Computed values for crystals that contain oxygen: minimum optical phonon frequency, maximum zone-centre phonon frequency without LO shift and volume per atom

Here is what I got for 7 crystals that contain oxygen. The table lists their minimum optical phonon frequency, maximum zone-centre phonon frequency without LO shift and volume per atom, all calculated with MACE-MPA-0 in MACE 0.3.16.

```
crystal    structure  min. optical phonon at Γ (cm⁻¹)  max. phonon at Γ, no LO shift (cm⁻¹)  volume per atom (Å³)
CaZn5O6           Cm                             74.9                                520.16                  13.2
SrCaTiO4        I4mm                            -29.4                                580.66                  13.4
BaCaZr2O6       Amm2                            -93.1                                757.48                  15.1
La4CuPdO8       C2/m                           -186.4                                759.32                  15.5
KLuSn2O6      P4/mmm                           -143.1                                773.91                  13.3
LaTa2AlO8         P2                             32.5                                810.30                  12.4
Mg2ZrSnO6      Fm-3m                           -295.4                                871.94                  13.5
```

Of all the entries, La4CuPdO8 comes out with the largest volume per atom (15.5 Å³), while the smallest volume per atom belongs to LaTa2AlO8 (12.4 Å³). I see a tendency for a larger volume per atom to come with a lower minimum optical phonon frequency, with a few entries that don't follow it. It doesn't hold for every pair. For CaZn5O6 I get a volume per atom of 13.2 Å³ and a minimum optical phonon frequency of 74.9 cm⁻¹, for LaTa2AlO8 a volume per atom of 12.4 Å³ and a minimum optical phonon frequency of 32.5 cm⁻¹, so CaZn5O6 has the larger volume per atom but its minimum optical phonon frequency is higher. CaZn5O6 and KLuSn2O6 have nearly the same volume per atom (13.2 Å³ and 13.3 Å³), but their minimum optical phonon frequency differs clearly: 74.9 cm⁻¹ against -143.1 cm⁻¹.

I should point out the negative entries in the table. They are imaginary phonon frequencies, and they show that the structure is not stable in this form.